# Results for crystals that contain nitrogen: minimum direct gaps

Below: minimum direct gaps for 17 crystals that contain nitrogen, as calculated with PBEsol in Quantum ESPRESSO. The column for mean atomic mass came from the chemical formula alone, not from any calculation.

```
crystal       structure  minimum direct gap (eV)  mean atomic mass (u)
GaIn2Sb3N6           Cm                    0.833                 62.39
Hf2CN4            P-3m1                    2.699                 60.72
HfTiN2O            I4mm                    1.351                 54.07
AlIn3N4              Pc                    0.431                 53.43
YAlIn2N4         I4/mmm                    0.660                 50.19
Sr2CN2Cl2          C2/m                    4.674                 40.88
Sc3InN4            Pmm2                    1.440                 38.21
Sc4GaInN6            Cm                    1.333                 37.37
YSc3Ga2N6            Cm                    1.958                 37.27
Sc4Al2GaInN8       Cmmm                    0.812                 33.15
YAl2N3            P-3m1                    1.343                 30.82
Sc3AlGaN5          I4mm                    0.254                 30.16
YAl7N8           P4/mmm                    0.299                 24.36
CaLiN              Pnma                    1.508                 20.34
AlB2N3            I-4m2                    3.458                 15.10
AlB2N3           P6_3mc                    4.883                 15.10
B7P2N5            I-4m2                    0.864                 14.83
```

Of the crystals in the table, AlB2N3 (P6_3mc) had the largest minimum direct gap (4.883 eV) and Sc3AlGaN5 the smallest minimum direct gap (0.254 eV). In this table, knowing the mean atomic mass of a crystal said little about its minimum direct gap. AlB2N3 (I-4m2) and B7P2N5 had nearly the same mean atomic mass (15.10 u and 14.83 u) but clearly different values of minimum direct gap (3.458 eV and 0.864 eV). The mean minimum direct gap was 3.068 eV among the 3 crystals that contain boron and 1.400 eV among the rest.